## Computed density, Fermi velocity, formation energy and lattice parameter a, crystals with the wurtzite structure

Below are the density, Fermi velocity, formation energy and lattice parameter a for 6 crystals with the wurtzite structure. All values are my own calculations, done with LDA in GPAW.

\begin{tabular}{lrrrr}
\hline
crystal & density (g/cm³) & mean Fermi velocity (×10⁵ m/s) & formation energy (eV/atom) & a (Å) \\
\hline
WN & 14.5 & 4.1 & -0.4523 & 2.8703 \\
PtGe & 13.5 & 4.0 & -0.2105 & 2.9977 \\
NbN & 7.1 & 3.4 & -1.1270 & 3.1290 \\
ZrCl & 5.5 & 2.8 & -1.1348 & 3.1867 \\
CuS & 4.9 & 4.7 & -0.2894 & 3.5104 \\
ZrAs & 5.5 & 1.7 & -0.3616 & 3.8756 \\
\hline
\end{tabular}

ZrAs has the largest lattice parameter a in the table, 3.8756 Å, and WN has the smallest lattice parameter a, 2.8703 Å. Sorting by lattice parameter a roughly reverses the order by density, since larger lattice parameters a tend to come with lower densities. One pair that does not fit is ZrAs (lattice parameter a 3.8756 Å, density 5.5 g/cm³) and CuS (lattice parameter a 3.5104 Å, density 4.9 g/cm³). The lattice parameter a of ZrAs is larger, and still its density is higher. Measured volumes are usually a little larger than those from LDA, so measured densities are usually a little lower than these.